## Calculated distance to the site's neighbours and change in volume per atom for a set of point defects in crystals that contain germanium

Here we give the distance to the site's neighbours and change in volume per atom for 10 point defects in crystals that contain germanium. These are calculated values, obtained with MS2 in VASP.

| crystal | crystal structure | defect | mean distance to neighbours (Å) | change in volume (%) |
|---|---|---|---|---|
| WGe2 | I4/mmm | Mo-doped, cell of 27 atoms | 2.70 | 0.0 |
| Si3Ge2Sn | P3m1 | P-doped, +1% biaxial strain in the (0001) plane, cell of 24 atoms | 2.37 | -1.4 |
| SiGe | Pmma | Sb-doped, cell of 32 atoms | 2.60 | 1.5 |
| Si2Ge | P3m1 | Sb-doped, cell of 36 atoms | 2.59 | 1.3 |
| Zr2SiGe | P2_1/m | 25% Nb | 2.76 | -3.2 |
| CoGe | P2_13 | Cu-doped, cell of 32 atoms | 2.62 | 0.7 |
| Pt2SiGe | Pmma | 25% Ga | 2.55 | -0.6 |
| NiPdGe | P4/nmm | 25% Co | 2.41 | -0.1 |
| Mg2Ge | antifluorite | Ga-doped, cell of 24 atoms | 2.73 | -0.9 |
| SiGe4 | I-4m2 | Bi-doped, cell of 50 atoms | 2.67 | 1.4 |

The largest distance to the site's neighbours in the table, 2.76 Å, is found for Zr2SiGe with 25% Nb. At the other end, P-doped Si3Ge2Sn has the smallest distance to the site's neighbours, 2.37 Å. No clear relation between distance to the site's neighbours and change in volume per atom shows up in this table.